Computed values of densities of states near the Fermi level for crystals of space group Pm

For 18 crystals of space group Pm, the densities of states near the Fermi level given below were calculated with r2SCAN, using VASP. Structural relaxation preceded these calculations and was performed with PBEsol. The column of mean atomic mass depends only on the formula of each crystal, not on the calculations.

| crystal | mean atomic mass (u) | DOS within 0.2 eV of the Fermi level (states/eV per atom) |
|---|---|---|
| Ti3PtSi4 | 56 | 0.57 |
| Ta2NbPC2 | 85 | 0.52 |
| TiNiPt2Si4 | 76 | 0.52 |
| Ti3MoSi3Ge | 50 | 0.50 |
| HfTa3Si4 | 104 | 0.45 |
| ZrTa2IrSi4 | 95 | 0.45 |
| Ti2NiWSi4 | 56 | 0.43 |
| ZrTi2NbSi4 | 49 | 0.42 |
| Ti2W2Si3Ge | 78 | 0.42 |
| AlCd2Ni | 78 | 0.40 |
| CoNi3Ge4 | 66 | 0.31 |
| HfTiW2Si4 | 88 | 0.28 |
| Ni3RuGe4 | 71 | 0.25 |
| Mg2CdCuO4 | 36 | 0.25 |
| NiPd4PtSi3 | 85 | 0.23 |
| CoPd2PtSi4 | 72 | 0.23 |
| PdPtIr2Si4 | 100 | 0.13 |
| Al2Ga2AsN3 | 39 | 0.04 |

Of the crystals listed, Ti3PtSi4 has the highest density of states near the Fermi level (0.57 states/eV per atom) and Al2Ga2AsN3 the lowest (0.04 states/eV per atom). No clear relation between the mean atomic mass and the density of states near the Fermi level is apparent in the table. The mean density of states near the Fermi level is 0.20 states/eV per atom for the 3 crystals that contain palladium and 0.39 states/eV per atom for the rest. Calculations of this kind do not establish whether all of these crystals can be synthesized, and some of them exist only hypothetically.